The table lists the calculated maximum gap near the Fermi level and pair interaction energy of 6 point defects in crystals that contain nitrogen, obtained with PBEsol in the unnamed plane-wave code.

| crystal | crystal structure | defect | max. gap near the Fermi level (eV) | pair interaction energy, negative for attraction (eV) |
|---|---|---|---|---|
| NbN | I4_1md | close pair of Hf dopants, cell of 36 atoms | 0.3 | 0.1 |
| MgCN2 | R-3m | far pair of Ge dopants, cell of 64 atoms | 1.8 | 0.0 |
| MgGeN2 | R-3m | far pair of C dopants, cell of 28 atoms | 1.9 | -0.2 |
| Si2N2O | Cmc2_1 | far pair of Nb dopants, cell of 40 atoms | 2.5 | -0.4 |
| GaN | zinc blende | middle pair of Se dopants, cell of 32 atoms | 1.2 | -1.3 |
| Y2Sc2InN5 | R3m | close pair of Si dopants, cell of 30 atoms | 0.2 | -3.4 |

Across the table, pair interaction energy does not follow maximum gap near the Fermi level in any evident way. The highest pair interaction energy, 0.1 eV, belongs to NbN (close pair of Hf dopants), the lowest, -3.4 eV, to Y2Sc2InN5 (close pair of Si dopants).